## Properties of crystals that contain niobium: Young's modulus, density of states near the Fermi level and transverse speed of sound

In the following table, 10 crystals that contain niobium are compared by their Young's modulus, density of states near the Fermi level and transverse speed of sound, as calculated with rev-vdW-DF2 in CP2K.

```
crystal	Young's modulus (GPa)	DOS within 0.2 eV of the Fermi level (states/eV per atom)	transverse speed of sound (km/s)
NbB2 (P6/mmm)	486.4	0.342	5.415
NbN (rock salt)	335.6	0.497	3.938
TiNbCN (P4/mmm)	480.6	0.377	5.417
TaNbN (P4/nmm)	296.3	0.585	3.036
HfNbCN (P4/mmm)	459.0	0.353	4.128
NbN (WC type)	526.5	0.119	5.157
NbN (NiAs type)	464.9	0.314	4.791
TaNbW2 (F-43m)	212.9	0.695	2.219
ZrNbCN (P4/mmm)	439.8	0.369	4.926
Ta3Nb (Fm-3m)	163.2	1.401	2.025
```

Across the table, the transverse speed of sound is usually higher where the Young's modulus is higher. Against this tendency, the transverse speed of sound of NbN (WC type) is lower than that of TiNbCN, 5.157 km/s as opposed to 5.417 km/s, even though NbN (WC type) has the higher Young's modulus of the two (526.5 GPa as opposed to 480.6 GPa). In the series TiNbCN 5.417 km/s, ZrNbCN 4.926 km/s, HfNbCN 4.128 km/s, where one element is replaced by the next one down in the same group, the transverse speed of sound falls at each step. At 5.417 km/s, TiNbCN has the highest transverse speed of sound in the table, and Ta3Nb, at 2.025 km/s, has the lowest. Taken as a group, the 3 crystals that contain tantalum average 2.427 km/s in transverse speed of sound. The others average 4.825 km/s.